Listed here are the volume per atom and maximum zone-centre phonon frequency without LO shift of 6 crystals of space group Fm-3m. All values were obtained from PET-OMat-S calculations run in UPET 0.3.1.

| crystal | volume per atom (Å³) | max. phonon at Γ, no LO shift (cm⁻¹) |
|---|---|---|
| Sr2HfSnO6 | 14.020 | 813 |
| Sr2ZnWO6 | 13.125 | 830 |
| Sr2TiSnO6 | 13.079 | 794 |
| BaSrMn2O6 | 12.331 | 516 |
| ZrC12 | 7.253 | 1015 |
| Sr2ZrSnO6 | 14.203 | 800 |

No clear relation between maximum zone-centre phonon frequency without LO shift and volume per atom is seen in this table. A steady increase in maximum zone-centre phonon frequency without LO shift is seen when one element is replaced by the next one down its group: Sr2TiSnO6 794 cm⁻¹, Sr2ZrSnO6 800 cm⁻¹, Sr2HfSnO6 813 cm⁻¹. The lowest maximum zone-centre phonon frequency without LO shift is obtained for BaSrMn2O6 (516 cm⁻¹) and the highest maximum zone-centre phonon frequency without LO shift for ZrC12 (1015 cm⁻¹).